Listed here are 7 crystals that contain tantalum together with their elastic constant C12, volume per atom and minimum optical phonon frequency, which were obtained from MACE-MPA-0 calculations in MACE 0.3.16.

```
crystal	structure	C12 (GPa)	volume per atom (Å³)	min. optical phonon at Γ (cm⁻¹)
TaNbS8	P422	36.1	19.2	104
YTaGe2O8	I-4m2	74.4	12.3	98
KNaTaNbO6	R3	83.8	14.7	119
Ta3Mn3Sn2	P-6m2	107.2	17.3	27
Ta2Si3C5	P3m1	122.7	11.9	27
HfTi2Ta2N5	R3m	196.1	10.5	25
TaNb5N6	P3m1	198.6	12.9	42
```

There is a general tendency for the elastic constant C12 to be lower where the minimum optical phonon frequency is higher. An exception is TaNb5N6: its minimum optical phonon frequency (42 cm⁻¹) is higher than that of Ta3Mn3Sn2 (27 cm⁻¹), yet its elastic constant C12, 198.6 GPa, is higher than that of Ta3Mn3Sn2 (107.2 GPa). At the upper end of the range of elastic constant C12 lies TaNb5N6 with 198.6 GPa, and at the lower end TaNbS8 with 36.1 GPa.